Electronic permittivity, birefringence and band gap for crystals that contain oxygen

This table holds calculated electronic permittivity, birefringence and band gap for 9 crystals that contain oxygen. The method is r2SCAN+D3(BJ)-ATM, and the program is the unnamed code. The structures used here were relaxed with r2SCAN in advance.

```
crystal    structure  electronic relative permittivity  birefringence, extraordinary less ordinary index  band gap (eV)
Ba3P2O8         R-3m                              3.11                                             −0.01            5.9
Sr3Ta2O8        R-3m                              3.34                                              0.03            4.9
Ba3Ta2O8        R-3m                              3.46                                              0.03            5.2
AcClO         P4/nmm                              3.77                                             −0.04            4.8
Ac2BrClO2       P4mm                              3.90                                             −0.04            4.8
Ga2O3           R-3c                              4.01                                             −0.03            3.6
Sc2AlInO6         R3                              4.09                                             −0.05            4.5
Y2O3           P-3m1                              4.11                                             −0.05            4.7
LaCuO2          R-3m                              4.57                                             −0.14            2.7
```

A higher electronic permittivity tends to go with a lower birefringence. Compare Ba3Ta2O8 with Ba3P2O8. With 3.46, Ba3Ta2O8 has the higher electronic permittivity (against 3.11), yet its birefringence of 0.03 is higher than the -0.01 of Ba3P2O8.